# Crystals of space group Cm: calculated density and bulk modulus

For 14 crystals of space group Cm, we calculated the density and bulk modulus using PET-OMat-S as implemented in UPET, and the results are collected here.

| crystal | density (g/cm³) | bulk modulus (GPa) |
|---|---|---|
| Bi3As | 8.859 | 37.60 |
| Al4AsP3 | 2.662 | 77.88 |
| Si8Ge3C5 | 3.755 | 128.35 |
| Zn6TeSe3S2 | 4.869 | 56.43 |
| Pb4Se3S5 | 5.998 | 26.55 |
| Ga4In2As3N3 | 5.772 | 82.49 |
| Ru3Te5Se | 8.052 | 91.07 |
| Ti4TeSe2S5 | 4.074 | 41.12 |
| CoNi2Pt4IrSi8 | 10.142 | 180.74 |
| AlGa2InSb4 | 5.044 | 42.80 |
| Nb3AlC2N2 | 6.724 | 244.91 |
| Bi2Sb2Te3Se3 | 6.353 | 14.19 |
| SrCa3LiGaAs4 | 3.816 | 39.93 |
| Al4In2As3P3 | 3.792 | 66.57 |

We find no clear connection between the density and the bulk modulus in this set. In this set, the density spans 2.662 g/cm³ (Al4AsP3) to 10.142 g/cm³ (CoNi2Pt4IrSi8).